The effective electron mass and mean nearest-neighbour distance of crystals of space group Im-3m

This table gives the effective electron mass and mean nearest-neighbour distance for 9 crystals of space group Im-3m. The values come from calculations with PBE, done in VASP 6.6.1.

| crystal | electron mass (mₑ) | mean nearest-neighbour distance (Å) |
|---|---|---|
| La3YAl4O12 | 0.55 | 2.05 |
| CsK3Br4 | 0.35 | 3.60 |
| Rb3NaMg4F12 | 0.50 | 2.21 |
| Cs4IBr3 | 0.32 | 3.87 |
| Cs3KBr4 | 0.37 | 3.75 |
| RbNa3Mg4F12 | 0.54 | 2.16 |
| Ba4TiSn3O12 | 0.30 | 2.23 |
| Cs4I3Br | 0.31 | 3.99 |
| LaY3Al4O12 | 0.50 | 2.02 |

The mean nearest-neighbour distance ranges from 2.02 Å for LaY3Al4O12 to 3.99 Å for Cs4I3Br. Most crystals with a larger effective electron mass have a smaller mean nearest-neighbour distance. The rule is not strict. Cs4IBr3 and Ba4TiSn3O12 go against this tendency. The effective electron mass of Cs4IBr3 is larger, 0.32 mₑ against 0.30 mₑ. Yet its mean nearest-neighbour distance is larger, 3.87 Å against 2.23 Å.